## Computed band gap and density for crystals that contain chlorine

The table lists the band gap and density of 12 crystals that contain chlorine, calculated with WC in SIESTA. Unlike the other columns, the mean atomic mass is fixed by the formula alone. Band gaps calculated with WC are usually smaller than measured ones.

```
crystal   structure  band gap (eV)  density (g/cm³)  mean atomic mass (u)
CaCl2        rutile          5.247             2.19                 36.99
K4NaCl5        R-3m          5.142             2.04                 35.66
CaCl2          Pnma          5.001             2.80                 36.99
CaBrCl         Cmmm          4.708             2.83                 51.81
KClO3           R3m          4.507             2.57                 24.51
SrHCl        P4/nmm          4.036             3.62                 41.36
LaClO        P4/nmm          4.021             5.53                 63.45
PbCl2          Pnma          3.626             6.05                 92.70
Li2CuCl3      P-3m1          2.615             3.09                 30.63
KNaWCl6       F-43m          0.000             3.48                 50.96
KAgWCl6       F-43m          0.000             4.28                 60.39
KLiWCl6       F-43m          0.000             3.42                 49.18
```

- The 3 crystals that contain tungsten have a mean band gap of 0.000 eV, the others one of 4.323 eV.
- Where the density is higher, the band gap is mostly smaller.
- A counterexample is LaClO, whose density of 5.53 g/cm³ is higher than the 3.42 g/cm³ of KLiWCl6, while its band gap, 4.021 eV, is larger than the 0.000 eV found for KLiWCl6.